### Calculated ionisation energy and band gap for sheets that contain chlorine

For 10 sheets that contain chlorine, the ionisation energy and band gap were calculated with HSE06@PBE, using GPAW. The results are collected in the table that follows. The geometries were not optimised in these calculations but taken from an earlier relaxation with PBE+D3(BJ).

```
crystal                      form  ionisation energy (eV)  band gap (eV)
LuYCl6               single layer                   9.330          6.692
MgCl2                    2 layers                   9.172          7.273
CaCl2     turned 180°, Cl over Cl                   9.070          7.270
ZnCdCl4                  2 layers                   8.781          5.213
ZnCl2                    3 layers                   8.759          5.435
LiGaCl4                  2 layers                   8.730          4.543
BeCl2                single layer                   8.488          7.276
AlAgCl4                  2 layers                   7.670          4.647
Li2ReCl6             single layer                   7.519          2.924
ZrCl2                    3 layers                   4.069          1.397
```

Read row by row, the table suggests that the band gap mostly follows the ionisation energy upward. The trend fails for LuYCl6 against BeCl2: LuYCl6 leads in ionisation energy (9.330 eV against 8.488 eV), but its band gap is smaller (6.692 eV against 7.276 eV). Of all the entries, LuYCl6 shows the highest ionisation energy and ZrCl2 the lowest: 9.330 eV against 4.069 eV.